SevenNet 0.13.0 was used with SevenNet-l3i5 to calculate the mean nearest-neighbour distance, formation energy and density of the 15 crystals of space group Immm tabulated below.

```
crystal	mean nearest-neighbour distance (Å)	formation energy (eV/atom)	density (g/cm³)
Pt2Mo	2.7542	-0.3920	17.39
TaMo3	2.7541	-0.1562	11.89
Mg5Zn2S7	2.5908	-1.1521	3.21
Co2Ir	2.5342	0.0253	14.24
Li2PdSe2	2.4997	-0.8127	4.34
NiPt2Si6	2.3891	-0.4313	7.46
YIn2N3	2.3427	-0.4082	7.31
Zr2Hf3C5	2.3317	-0.9441	10.07
Hf3CN2	2.2700	-1.5742	13.31
Hf2SN2	2.2313	-1.7622	8.27
Sc6GaN7	2.2235	-1.6687	4.58
Hf2SnO6	2.1979	-2.7583	9.53
NiMo2B2	2.0910	-0.5190	8.67
Ti3GeO8	1.9352	-2.6529	4.55
Hf3SiO8	1.9277	-3.2066	8.33
```

Co2Ir has the highest formation energy of all entries, at 0.0253 eV/atom. At the other end is Hf3SiO8, with −3.2066 eV/atom. In most cases, the entries with a larger mean nearest-neighbour distance are also those with a higher formation energy. Mg5Zn2S7 and YIn2N3 go against this tendency. The mean nearest-neighbour distance of Mg5Zn2S7 is larger (2.5908 Å compared with 2.3427 Å), but its formation energy, at −1.1521 eV/atom, is lower than the −0.4082 eV/atom of YIn2N3.